Screening crystals of four elements by minimum optical phonon frequency, bulk modulus, shear modulus and maximum zone-centre phonon frequency without LO shift

The minimum optical phonon frequency, bulk modulus, shear modulus and maximum zone-centre phonon frequency without LO shift shown below for 11 crystals of four elements were calculated with PET-OMat-S, with every run done in UPET 0.3.1.

```
crystal      structure  min. optical phonon at Γ (cm⁻¹)  bulk modulus (GPa)  shear modulus (GPa)  max. phonon at Γ, no LO shift (cm⁻¹)
Sc3CoB2C2         Imm2                              183               154.4                86.11                                  1096
Fe3CoSe2S2          Pm                              122               119.7                60.59                                   416
Al3NiCuRu         P4mm                              119               151.7                76.44                                   383
ZrWSi2Ge2           C2                              102               148.2               103.40                                   381
Al3NiCuRh         Amm2                               69               152.0                63.45                                   336
Co3NiSb3As5         Pm                               65               108.4                47.49                                   294
In4Sb2AsP           P1                               32                43.3                22.21                                   279
MnFe2Ni4Pd        Pmmm                              106               158.0                71.26                                   274
Zn3Cd5Se7S         R3m                               19                48.5                18.79                                   269
Ba2Pd4Sb3P        P4mm                               39                49.5                21.67                                   260
AlCuAgPt          Pmmm                               80               145.6                40.86                                   237
```

- Of all the crystals in the table, MnFe2Ni4Pd has the highest bulk modulus (158.0 GPa) and In4Sb2AsP has the lowest bulk modulus (43.3 GPa).
- In this set, a higher bulk modulus generally comes with a higher shear modulus, although the relation is not strict.
- Compare MnFe2Ni4Pd and ZrWSi2Ge2. The bulk modulus of MnFe2Ni4Pd (158.0 GPa) is higher than that of ZrWSi2Ge2 (148.2 GPa), but the shear modulus of MnFe2Ni4Pd (71.26 GPa) is lower than that of ZrWSi2Ge2 (103.40 GPa).
- Compare ZrWSi2Ge2 (bulk modulus 148.2 GPa, shear modulus 103.40 GPa) with AlCuAgPt (bulk modulus 145.6 GPa, shear modulus 40.86 GPa). The bulk modulus nearly agrees, while the shear modulus does not.
- If we split the table into crystals that contain antimony and those that do not, the 3 in the first group have a mean bulk modulus of 67.1 GPa and the rest a mean of 134.8 GPa.

Calculations of this kind do not show whether all of these crystals can be made, and some of them exist only on paper.